Calculations with r2SCAN in the unnamed plane-wave code provided the minimum direct gap, static permittivity, minimum optical phonon frequency and electronic permittivity of the 10 crystals of space group I-4 collected in the following table.

```
crystal    minimum direct gap (eV)  static relative permittivity  min. optical phonon at Γ (cm⁻¹)  electronic relative permittivity
MgCdSn2P4                     1.32                         11.85                            72.53                               9.2
MgCdGe2P4                     1.80                         11.77                            82.57                               9.5
Zn4BeSe5                      2.35                          9.17                            82.95                               6.2
LiSiBO4                       7.89                          5.92                           272.37                               2.6
LiGaSiSe4                     3.22                          8.04                            69.88                               5.4
LiPbBO4                       2.16                         10.52                           165.73                               4.2
AlGaSe5                       2.07                         23.95                            90.78                               8.6
NaGaSnS4                      2.89                          7.64                            85.30                               4.5
BeAg2SnS4                     1.41                          9.53                            36.05                               6.7
MgCdSi2P4                     1.73                         11.04                            92.04                               8.6
```

Of all the entries, LiSiBO4 shows the largest minimum direct gap (7.89 eV), while MgCdSn2P4 shows the smallest minimum direct gap (1.32 eV). A higher electronic permittivity is, for the most part, accompanied by a smaller minimum direct gap. One deviation concerns MgCdGe2P4 and BeAg2SnS4. The electronic permittivity is higher for MgCdGe2P4, at 9.5 against 6.7, but the minimum direct gap of MgCdGe2P4, 1.80 eV, is larger than that of BeAg2SnS4, 1.41 eV. Descending one group of the periodic table in a single element gives the series MgCdSi2P4 1.73 eV, MgCdGe2P4 1.80 eV, MgCdSn2P4 1.32 eV, along which the minimum direct gap shows no uniform trend. The 3 crystals that contain lithium have a mean minimum direct gap of 4.42 eV, while the remaining crystals have a mean of 1.94 eV.